Crystals of space group Pm and their calculated mean nearest-neighbour distance and density of states near the Fermi level

The following table covers 10 crystals of space group Pm. Their mean nearest-neighbour distance and density of states near the Fermi level are not measured values but results of PBEsol calculations that I carried out with SIESTA.

```
crystal        mean nearest-neighbour distance (Å)  DOS within 0.2 eV of the Fermi level (states/eV per atom)
In2Cu3Ag3                                    2.712                                                      0.301
TiTaSiGe                                     2.532                                                      0.542
HfTiNb2Si4                                   2.507                                                      0.485
ZrTi3Si4                                     2.503                                                      0.307
Ta3NbP4                                      2.481                                                      0.332
Al4Ni3Pt                                     2.430                                                      0.353
CoNiPd2Ge4                                   2.404                                                      0.336
CoNiPd2Si2Sn2                                2.387                                                      0.317
TaNbS5                                       2.372                                                      0.569
Ni3PtSi4                                     2.302                                                      0.267
```

Across this set, the mean nearest-neighbour distance gives no reliable indication of the density of states near the Fermi level. Of the crystals in the table, In2Cu3Ag3 has the largest mean nearest-neighbour distance (2.712 Å) and Ni3PtSi4 the smallest (2.302 Å).